Calculated defect formation energy, outward shift of the neighbours and maximum shift of a host atom of point defects in crystals that contain hafnium

Each of the 10 point defects in crystals that contain hafnium in the table was calculated with MACE-MPA-0 using MACE 0.3.16, and the columns give their defect formation energy, outward shift of the neighbours and maximum shift of a host atom.

```
crystal	crystal structure	defect	defect formation energy (eV)	mean outward shift of neighbours (Å)	max. shift of a host atom (Å)
HfTeSe	–	Te vacancy, sheet, cell of 35 atoms	1.8	0.30	0.301
Zr3HfO8	Pmm2	Zr vacancy (site 1 of 2), cell of 23 atoms	15.3	0.30	0.429
HfTiCN	P4/mmm	C vacancy, cell of 31 atoms	1.5	0.10	0.126
HfTiC2	R-3m	Hf vacancy, cell of 27 atoms	7.5	0.10	0.098
HfNbC2	R-3m	Nb vacancy, cell of 27 atoms	6.0	0.09	0.101
ZrHfN2	P4/nmm	Hf vacancy, cell of 31 atoms	2.4	0.09	0.104
Zr2Hf3N5	R-3m	Zr vacancy, cell of 29 atoms	2.2	0.05	0.072
Zr2HfTiO8	I-42m	O vacancy (4-fold site), cell of 23 atoms	5.3	0.00	0.191
Zr3Hf4Sn	Pmm2	Zr vacancy (site 1 of 3), cell of 31 atoms	2.7	-0.02	0.100
Hf2SiGeO8	I-4	O vacancy (next to 1 Ge), cell of 23 atoms	4.2	-0.32	0.324
```

The maximum shift of a host atom does not follow the defect formation energy in any recognisable way here. The highest defect formation energy in the table belongs to the Zr vacancy in Zr3HfO8 (15.3 eV), the lowest to the C vacancy in HfTiCN (1.5 eV). Among the entries, 3 crystals contain oxygen. Their defect formation energy averages 8.3 eV, while the others average 3.4 eV. All defects are taken to be neutral. Their energies are given for atoms exchanged with the pure elements.